The table below lists the maximum atomic spin moment and maximum gap near the Fermi level of 10 point defects in crystals that contain magnesium, all calculated with PBE in Quantum ESPRESSO 7.5.

```
crystal	crystal structure	defect	max. spin moment of an atom (μB)	max. gap near the Fermi level (eV)
MgZnRh4O8	F-43m	Rh vacancy, cell of 27 atoms	0.162	0.32
MgZn2Cd3S6	Cm	S-on-Cd antisite (site 3 of 3), cell of 24 atoms	0.478	0.33
Mg3MnTe4	P-4m2	Cu-doped, cell of 32 atoms	4.179	1.17
MgZnSn2O6	R3	Sn vacancy (site 2 of 2), cell of 39 atoms	0.530	1.38
Mg2As2O7	C2/m	14.3% P	0.429	1.82
MgZnO2	Cm	Mg vacancy, −2% biaxial strain in the (10-10) plane, cell of 31 atoms	0.266	1.95
MgHfN2	I-42d	In-doped, cell of 32 atoms	0.140	2.43
MgZnW2O8	P2	Nb-doped, cell of 24 atoms	0.118	3.05
Mg3ZnO4	Cmmm	Mg vacancy (site 1 of 2), cell of 31 atoms	0.167	3.17
MgHfSi2O7	C2	Cu-doped, cell of 44 atoms	0.644	3.46
```

In this table the maximum atomic spin moment and the maximum gap near the Fermi level show no clear relation to each other. Of all the crystals in the table, Cu-doped MgHfSi2O7 has the largest maximum gap near the Fermi level at 3.46 eV, while the Rh vacancy in MgZnRh4O8 has the smallest at 0.32 eV.